Calculations with PW91 in GPAW 26.7.0 have now been completed for 8 crystals of three elements, and the table presents the resulting shear modulus, band gap, Poisson's ratio and longitudinal speed of sound.

| crystal | shear modulus (GPa) | band gap (eV) | Poisson's ratio | longitudinal speed of sound (km/s) |
|---|---|---|---|---|
| MgZnO2 (P4/mmm) | 90.2 | 1.5 | 0.265 | 7.416 |
| Al4SbAs3 (P-43m) | 36.7 | 0.8 | 0.254 | 5.438 |
| GaAl3As4 (P-43m) | 40.2 | 1.0 | 0.250 | 5.515 |
| GaAlAs2 (P-4m2) | 40.2 | 0.8 | 0.246 | 5.257 |
| ScInN2 (P4/mmm) | 113.3 | 0.4 | 0.241 | 7.225 |
| Na4HF3 (Pm-3m) | 27.4 | 5.3 | 0.225 | 5.679 |
| Na2HF (P4/mmm) | 24.4 | 3.6 | 0.213 | 5.698 |
| Na4H3F (Pm-3m) | 21.5 | 3.9 | 0.198 | 5.735 |

Crystals with a higher shear modulus tend to have a higher Poisson's ratio as well, although the relation is not strict. The comparison of ScInN2 with Al4SbAs3 runs against this tendency. Although the shear modulus of ScInN2 is higher, at 113.3 GPa compared with 36.7 GPa, its Poisson's ratio of 0.241 is lower than the 0.254 of Al4SbAs3. The highest Poisson's ratio in the table belongs to MgZnO2 (0.265), the lowest to Na4H3F (0.198). Averaged over the 3 crystals that contain sodium, the Poisson's ratio is 0.212. For the remaining crystals the mean is 0.251.